## Volume per atom and lattice parameter c across a set of crystals of space group R3

The 6 crystals of space group R3 in the following table are characterised by their volume per atom and lattice parameter c, each value being the result of a calculation with rev-vdW-DF2 in VASP.

| crystal | volume per atom (Å³) | c (Å) |
|---|---|---|
| LiTaAuI6 | 33.3 | 19.781 |
| LiTaAuBr6 | 27.0 | 18.374 |
| MnSnCl6 | 25.3 | 17.512 |
| ScFeCl6 | 23.9 | 17.330 |
| LiTaAuCl6 | 23.0 | 17.420 |
| SnBiPS6 | 21.9 | 17.181 |

Among these crystals the volume per atom is largest for LiTaAuI6, at 33.3 Å³, and smallest for SnBiPS6, at 21.9 Å³. Comparing the lattice parameter c with the volume per atom, one finds that the two mostly rise together, a larger lattice parameter c going with a larger volume per atom in most of the table. The tendency does not hold everywhere. Compared with ScFeCl6, LiTaAuCl6 has the larger lattice parameter c (17.420 Å against 17.330 Å) but a volume per atom that is smaller, 23.0 Å³ against 23.9 Å³. Grouping the crystals shows a mean volume per atom of 27.8 Å³ for the 3 that contain tantalum, set against 23.7 Å³ for all the others.